Values of elastic constant C13, mean nearest-neighbour distance, elastic constant C11 and transverse speed of sound across crystals of space group P4mm

We ran MACE-MPA-0 calculations in MACE on 6 crystals of space group P4mm and collected their elastic constant C13, mean nearest-neighbour distance, elastic constant C11 and transverse speed of sound in the table below.

| crystal | C13 (GPa) | mean nearest-neighbour distance (Å) | C11 (GPa) | transverse speed of sound (km/s) |
|---|---|---|---|---|
| Rb2Ca2SbAs | 16.3 | 3.231 | 43.46 | 1.819 |
| Ti2SnPb3O9 | 49.8 | 2.037 | 168.27 | 2.130 |
| Ti2CuAg | 102.8 | 2.703 | 159.43 | 2.358 |
| NbAlNiRu | 175.4 | 2.592 | 290.34 | 2.690 |
| TaAlCoRu | 156.1 | 2.611 | 348.13 | 2.971 |
| TiTaNbCo9 | 174.6 | 2.560 | 307.94 | 3.232 |

On the whole, the transverse speed of sound goes up as the elastic constant C11 goes up. Expect some exceptions. For Ti2SnPb3O9 and Ti2CuAg the rule breaks down. The elastic constant C11 is 168.27 GPa for Ti2SnPb3O9 and 159.43 GPa for Ti2CuAg, while the transverse speed of sound is 2.130 km/s for Ti2SnPb3O9 and 2.358 km/s for Ti2CuAg, so the transverse speed of sound of Ti2SnPb3O9 is lower. The transverse speed of sound ranges from 1.819 km/s for Rb2Ca2SbAs up to 3.232 km/s for TiTaNbCo9.